Using VASP with PBE, we obtained the transverse speed of sound, lattice parameter a and shear modulus of 10 crystals of space group P-43m that contain arsenic, listed in the table below. The mean atomic mass column is computed from the chemical formula alone.

| crystal | transverse speed of sound (km/s) | mean atomic mass (u) | a (Å) | shear modulus (GPa) |
|---|---|---|---|---|
| AlB3As4 | 4.2 | 44.89 | 5.07 | 81.46 |
| In4AsN3 | 2.4 | 72.03 | 5.33 | 37.50 |
| Ge3As4 | 2.3 | 73.94 | 5.52 | 28.17 |
| Al4AsP3 | 4.1 | 34.47 | 5.56 | 45.20 |
| Ga4AsP3 | 3.4 | 55.84 | 5.56 | 48.43 |
| Ga4SbAs3 | 2.6 | 78.18 | 5.87 | 35.48 |
| In4AsP3 | 2.5 | 78.39 | 6.01 | 29.59 |
| Li4Zn3CdAs4 | 2.8 | 53.00 | 6.07 | 36.69 |
| Li4ZnCd3As4 | 2.4 | 60.84 | 6.25 | 29.04 |
| In4Sb3As | 1.9 | 112.44 | 6.52 | 19.51 |

As the shear modulus grows, the transverse speed of sound tends to grow with it, though not in every case. In4AsN3 and Ga4SbAs3 go against this tendency. In4AsN3 has the higher shear modulus (37.50 GPa against 35.48 GPa), yet its transverse speed of sound, 2.4 km/s, is lower than that of Ga4SbAs3, 2.6 km/s.

No crystal in the table exceeds the transverse speed of sound of AlB3As4, and none falls below that of In4Sb3As. The series Al4AsP3 4.1 km/s, Ga4AsP3 3.4 km/s, In4AsP3 2.5 km/s replaces one element by the next heavier one in its group. The transverse speed of sound drops each time. Crystals that contain indium (3 in the table) reach a mean transverse speed of sound of 2.3 km/s, compared with 3.1 km/s for the rest.